## Maximum atomic spin moment, formation energy and volume per atom across crystals that contain cobalt

Below are 14 crystals that contain cobalt. The maximum atomic spin moment, formation energy and volume per atom shown for them are PBE results from VASP. The mean atomic mass is given by the composition. The calculations do not produce it.

| crystal | structure | max. spin moment of an atom (μB) | formation energy (eV/atom) | mean atomic mass (u) | volume per atom (Å³) |
|---|---|---|---|---|---|
| Mn3CoB2 | Fmm2 | 1.32 | −0.34 | 41 | 8.82 |
| Al3Co4B2 | P4/mmm | 0.51 | −0.44 | 38 | 10.16 |
| Co16GeP5 | P-1 | 1.17 | −0.34 | 53 | 10.75 |
| TiV2Co6Ni3 | R-3m | 0.73 | −0.25 | 57 | 11.23 |
| AlCo2Cu2 | I4/mmm | 0.69 | −0.07 | 54 | 11.65 |
| VFeCoSi2 | Pbcm | 1.03 | −0.47 | 44 | 11.83 |
| Co4Pd | Immm | 1.78 | 0.05 | 68 | 11.89 |
| V2Co7Mo4 | R-3m | 0.97 | −0.06 | 69 | 12.44 |
| Ti2Co5NiW2 | P4/mmm | 1.36 | −0.07 | 82 | 12.88 |
| Mn5Co3Pt2 | P4/mmm | 3.74 | −0.14 | 84 | 12.94 |
| Li2CoSn | P-3m1 | 0.66 | −0.09 | 48 | 16.62 |
| Ti4CoSb2 | I4/mcm | 0.00 | −0.49 | 71 | 18.48 |
| Mn4CoBi2 | I4/mcm | 3.47 | 0.22 | 100 | 18.63 |
| LaGaIn3Co | Cmcm | 0.00 | −0.30 | 102 | 22.48 |

Now compare the mean atomic mass with the volume per atom. Crystals whose mean atomic mass is higher mostly have a larger volume per atom too. This is a tendency, not a strict rule. Compare Co4Pd with Li2CoSn. The mean atomic mass is 68 u for Co4Pd and 48 u for Li2CoSn. The volume per atom is 11.89 Å³ for Co4Pd and 16.62 Å³ for Li2CoSn. So here the trend breaks, since the volume per atom of Co4Pd is smaller. In the table, LaGaIn3Co has the largest volume per atom. That value is 22.48 Å³. At the other end sits Mn3CoB2, with 8.82 Å³.

One thing to remember: PBE usually gives slightly larger volumes than measured. The densities then come out slightly low.